**Table of bulk modulus and volume per atom for crystals that contain silver**

For 16 crystals that contain silver, the table gives the bulk modulus and volume per atom as calculated with PBEsol. The calculations were run in VASP 6.6.1.

```
crystal     structure  bulk modulus (GPa)  volume per atom (Å³)
Mg2AlAgSe4      I-42m                  54                 25.10
AlCu2Ag       Heusler                 138                 13.49
YInAg2        Heusler                  90                 20.33
Al2Ag2SO3          C2                  92                 14.28
Ti2CuAg          P4mm                 139                 15.11
YAgTeS           Pmm2                  50                 24.53
AgInTe2         P-4m2                  45                 33.01
TiCuAg           P3m1                 126                 14.91
AlCo2Ag        P4/mmm                 173                 12.54
Co2AgW         P4/mmm                 251                 12.79
SrAg5          P6/mmm                  77                 20.85
CoAg        NiAs type                 157                 13.76
Ag2SiO3          Cmcm                  73                 14.21
NaAgCl2        P4/mmm                  41                 20.80
Mg2AlAgS4       I-42m                  65                 21.59
Sc2AlAg3O6       C2/m                 146                 12.65
```

As a general tendency, the bulk modulus and the volume per atom move in opposite directions: crystals whose bulk modulus is higher usually have a smaller volume per atom. NaAgCl2 and Mg2AlAgSe4 are one counterexample. The bulk modulus of Mg2AlAgSe4 (54 GPa) is higher than that of NaAgCl2 (41 GPa), but the volume per atom of Mg2AlAgSe4 (25.10 Å³) is larger than that of NaAgCl2 (20.80 Å³). Of the crystals in the table, Co2AgW has the highest bulk modulus, at 251 GPa, and NaAgCl2 has the lowest, at 41 GPa. The 3 crystals that contain cobalt have a mean bulk modulus of 194 GPa, against 87 GPa for the rest.